### Calculated maximum zone-centre phonon frequency without LO shift, elastic constant C33 and elastic constant C13 for crystals of three elements

Using UPET with PET-OMAD-S, the maximum zone-centre phonon frequency without LO shift, elastic constant C33 and elastic constant C13 were calculated for 14 crystals of three elements, and the results are collected in the table below. The mean atomic mass does not come from the calculations, since it is fixed by the chemical formula.

```json
[
  {"crystal": "HfMo2N3", "structure": "P-3m1", "max. phonon at Γ, no LO shift (cm⁻¹)": 605.1, "C33 (GPa)": 410.00, "mean atomic mass (u)": 68.7, "C13 (GPa)": 270.38},
  {"crystal": "TaW2C", "structure": "R-3m", "max. phonon at Γ, no LO shift (cm⁻¹)": 612.9, "C33 (GPa)": 358.82, "mean atomic mass (u)": 140.2, "C13 (GPa)": 227.87},
  {"crystal": "Ti2RuMo", "structure": "P4/mmm", "max. phonon at Γ, no LO shift (cm⁻¹)": 318.5, "C33 (GPa)": 300.17, "mean atomic mass (u)": 73.2, "C13 (GPa)": 123.94},
  {"crystal": "ZnBeS2", "structure": "P3m1", "max. phonon at Γ, no LO shift (cm⁻¹)": 569.1, "C33 (GPa)": 188.43, "mean atomic mass (u)": 34.6, "C13 (GPa)": 42.93},
  {"crystal": "Hf3Ga2Cu4", "structure": "P-62m", "max. phonon at Γ, no LO shift (cm⁻¹)": 233.1, "C33 (GPa)": 187.23, "mean atomic mass (u)": 103.2, "C13 (GPa)": 104.88},
  {"crystal": "Pd4SiGe", "structure": "P-6", "max. phonon at Γ, no LO shift (cm⁻¹)": 389.8, "C33 (GPa)": 182.92, "mean atomic mass (u)": 87.7, "C13 (GPa)": 152.31},
  {"crystal": "CuAu5Sn6", "structure": "P-3m1", "max. phonon at Γ, no LO shift (cm⁻¹)": 211.6, "C33 (GPa)": 153.03, "mean atomic mass (u)": 146.7, "C13 (GPa)": 62.51},
  {"crystal": "HfCu4S4", "structure": "I-42m", "max. phonon at Γ, no LO shift (cm⁻¹)": 421.7, "C33 (GPa)": 115.55, "mean atomic mass (u)": 62.3, "C13 (GPa)": 66.47},
  {"crystal": "Zn3Al2Pt3", "structure": "R3m", "max. phonon at Γ, no LO shift (cm⁻¹)": 364.0, "C33 (GPa)": 112.56, "mean atomic mass (u)": 104.4, "C13 (GPa)": 81.47},
  {"crystal": "ScAlSb2", "structure": "R3m", "max. phonon at Γ, no LO shift (cm⁻¹)": 298.3, "C33 (GPa)": 89.45, "mean atomic mass (u)": 78.9, "C13 (GPa)": 38.28},
  {"crystal": "Mg5SeS4", "structure": "R3m", "max. phonon at Γ, no LO shift (cm⁻¹)": 393.8, "C33 (GPa)": 85.64, "mean atomic mass (u)": 32.9, "C13 (GPa)": 37.53},
  {"crystal": "MgHfBi2", "structure": "R-3m", "max. phonon at Γ, no LO shift (cm⁻¹)": 175.1, "C33 (GPa)": 79.36, "mean atomic mass (u)": 155.2, "C13 (GPa)": 48.97},
  {"crystal": "CsBiS2", "structure": "R-3m", "max. phonon at Γ, no LO shift (cm⁻¹)": 243.8, "C33 (GPa)": 71.43, "mean atomic mass (u)": 101.5, "C13 (GPa)": 27.02},
  {"crystal": "Ba2SnS3", "structure": "P-3m1", "max. phonon at Γ, no LO shift (cm⁻¹)": 235.0, "C33 (GPa)": 67.74, "mean atomic mass (u)": 81.6, "C13 (GPa)": 39.93}
]
```

Crystals with a higher elastic constant C13 mostly have a higher elastic constant C33 as well, although this is a tendency and not a strict rule. Zn3Al2Pt3 and ZnBeS2 go against this tendency. Zn3Al2Pt3 has the higher elastic constant C13 of the two (81.47 GPa against 42.93 GPa), but its elastic constant C33 (112.56 GPa) is lower than that of ZnBeS2 (188.43 GPa).

For the crystals that contain sulfur, 5 in total, the mean elastic constant C13 is 42.78 GPa. For the rest it is 123.40 GPa. The highest elastic constant C13 is found for HfMo2N3 and the lowest for CsBiS2, with values of 270.38 GPa and 27.02 GPa.